### The elastic constant C33, shear modulus and formation energy of crystals of three elements

In the table below are the elastic constant C33, shear modulus and formation energy of 7 crystals of three elements. These values were not taken from elsewhere but calculated by us with PET-MAD-S 1.6 in UPET 0.3.1. We list the mean atomic mass only for reference, since it follows from the chemical formula and not from the calculations.

```
crystal   structure  C33 (GPa)  mean atomic mass (u)  shear modulus (GPa)  formation energy (eV/atom)
Au4IN         I-4m2     138.27                154.80                19.02                       0.555
CdSiBi2        P3m1      61.74                139.61                 7.80                       0.272
NaSbN2        I-42d      66.63                 43.19                33.91                       0.055
K4PdPt         R-3m      24.28                 76.32                 7.38                       0.031
TaNbC2         P321     618.48                 74.47               144.40                      -0.300
Zn5Cd3S8       P3m1     128.57                 57.54                23.86                      -0.921
Ba3SeS2       P-6m2      81.61                 92.51                22.27                      -2.400
```

Of all the entries, TaNbC2 shows the highest elastic constant C33, namely 618.48 GPa, and K4PdPt the lowest, namely 24.28 GPa. As the shear modulus becomes higher, the elastic constant C33 generally becomes higher as well, though a few crystals may depart from this pattern. The comparison between NaSbN2 and Au4IN runs the other way. Although the shear modulus of NaSbN2 is higher, at 33.91 GPa against 19.02 GPa, its elastic constant C33 is lower, at 66.63 GPa against 138.27 GPa.